Crystals that contain tantalum: calculated Poisson's ratio and Debye temperature

For 18 crystals that contain tantalum, the Poisson's ratio and Debye temperature given below were computed with the unnamed plane-wave code at the PBE level.

```
crystal               Poisson's ratio  elastic Debye temperature (K)
Ta4Si3C (Pm-3m)                 0.289                          380.6
Ti3Ta3Cu2Ru4 (P-3m1)            0.354                          333.2
LiTaO3 (R3c)                    0.223                          501.7
NaLiTaNbO6 (R3)                 0.272                          451.6
TaVN2 (Imm2)                    0.209                          711.6
TaPO5 (P4/nmm)                  0.266                          491.6
Zr3Ta2C5 (R-3m)                 0.206                          642.0
LuScTaNbO8 (P2)                 0.332                          420.9
TaNbN2 (Pc)                     0.201                          680.9
TaN (I4_1md)                    0.199                          611.6
TaN (wurtzite)                  0.369                          341.6
Sr3LiTaO6 (R-3c)                0.278                          392.2
TaN (NiAs type)                 0.237                          565.3
Ba2TaAlO6 (Fm-3m)               0.256                          499.4
TaNbP2O10 (P4mm)                0.255                          499.9
TaIrO4 (Cmmm)                   0.369                          388.6
TiTaC2 (P4/mmm)                 0.200                          703.3
TaAlPb2O6 (Fm-3m)               0.280                          435.2
```

A higher Poisson's ratio is, for the most part, accompanied by a lower Debye temperature. A counterexample is given by TaVN2 and TaN (I4_1md). With a Poisson's ratio of 0.209, TaVN2 exceeds TaN (I4_1md) (0.199) in this respect, but its Debye temperature, 711.6 K, is higher than the 611.6 K found for TaN (I4_1md). The Debye temperature ranges from 333.2 K for Ti3Ta3Cu2Ru4 to 711.6 K for TaVN2. Crystals that contain nitrogen, 5 in number, show a mean Debye temperature of 582.2 K, whereas the others show a mean of 472.3 K.